Crystals that contain indium and their calculated density and volume per atom

The table below lists the density and volume per atom of 10 crystals that contain indium, all calculated with SevenNet-l3i5 in SevenNet 0.13.0.

| crystal | density (g/cm³) | volume per atom (Å³) |
|---|---|---|
| KIn2AgSe4 (I-4) | 4.41 | 32.584 |
| AlIn4SbAs4 (Cm) | 5.08 | 29.699 |
| Ga2InBAs4 (Pm) | 5.24 | 22.356 |
| In8Sb6AsP (Imm2) | 5.29 | 34.405 |
| In2Ge2O7 (C2/m) | 5.45 | 13.489 |
| AlInO3 (P6_3/mmc) | 5.59 | 11.272 |
| GaIn3O6 (R32) | 6.80 | 12.467 |
| In3Ag5O4 (Pm) | 6.80 | 19.278 |
| In2O3 (R-3c) | 6.95 | 13.274 |
| InAgAu4 (R3) | 14.94 | 18.722 |

If we compare two crystals, the one with the higher density will in most cases have the smaller volume per atom. InAgAu4 and AlInO3 go against the tendency. Although the density of InAgAu4 is higher (14.94 g/cm³ versus 5.59 g/cm³), its volume per atom is larger than that of AlInO3 (18.722 Å³ versus 11.272 Å³). The larger volume per atom of InAgAu4 would lower its density, yet InAgAu4 is still denser than AlInO3. This follows entirely from the heavier atoms of InAgAu4: 168.43 u on average, against 37.96 u for AlInO3. The same kind of exception appears with In8Sb6AsP and AlIn4SbAs4. Here In8Sb6AsP is the one with the higher density, 5.29 g/cm³ as opposed to 5.08 g/cm³, yet the volume per atom of In8Sb6AsP, 34.405 Å³, is larger than the 29.699 Å³ found for AlIn4SbAs4. The mean atomic mass explains the result. For In8Sb6AsP it is 109.69 u, for AlIn4SbAs4 only 90.77 u, and this difference outweighs the larger volume per atom of In8Sb6AsP, so In8Sb6AsP is denser. The density hardly differs between Ga2InBAs4 (5.24 g/cm³) and In8Sb6AsP (5.29 g/cm³). Their volumes per atom, however, are quite different, 22.356 Å³ against 34.405 Å³.

It should be remembered that not all of these crystals are known to be makeable. Calculations of this kind cannot settle that, and some exist only on paper.